### Table of minimum direct gap, density and volume per atom for crystals of space group R-3

Minimum direct gap, density and volume per atom were calculated for 13 crystals of space group R-3 with optB88-vdW in SIESTA 5.4.2 and are collected below. Note on mean atomic mass: derived from the formula only.

\begin{tabular}{lrrrr}
\hline
crystal & mean atomic mass (u) & minimum direct gap (eV) & density (g/cm³) & volume per atom (Å³) \\
\hline
Li2MoGeO6 & 28 & 2.377 & 4.7 & 9.87 \\
MgGeO3 & 29 & 3.416 & 4.7 & 10.22 \\
TiZnO3 & 32 & 3.137 & 5.1 & 10.57 \\
SiSn3O8 & 43 & 0.697 & 6.6 & 10.66 \\
LiNbO3 & 30 & 3.771 & 4.3 & 11.29 \\
CdTiO3 & 42 & 3.047 & 5.7 & 12.14 \\
CaTiO3 & 27 & 3.671 & 3.7 & 12.29 \\
NaNbO3 & 33 & 3.913 & 4.2 & 13.02 \\
LiBiO3 & 53 & 0.840 & 6.7 & 13.06 \\
NaBiO3 & 56 & 0.896 & 6.1 & 15.13 \\
KNbO3 & 36 & 3.868 & 3.9 & 15.22 \\
Ba2TaBiO6 & 76 & 2.663 & 7.8 & 16.17 \\
CsSbF6 & 46 & 4.399 & 4.3 & 17.68 \\
\hline
\end{tabular}

Crystals with a higher mean atomic mass mostly have a larger volume per atom as well. Counterexample: mean atomic mass of TiZnO3 is higher than that of CaTiO3 (32 u, 27 u), yet the volume per atom of TiZnO3 is smaller (10.57 Å³, 12.29 Å³).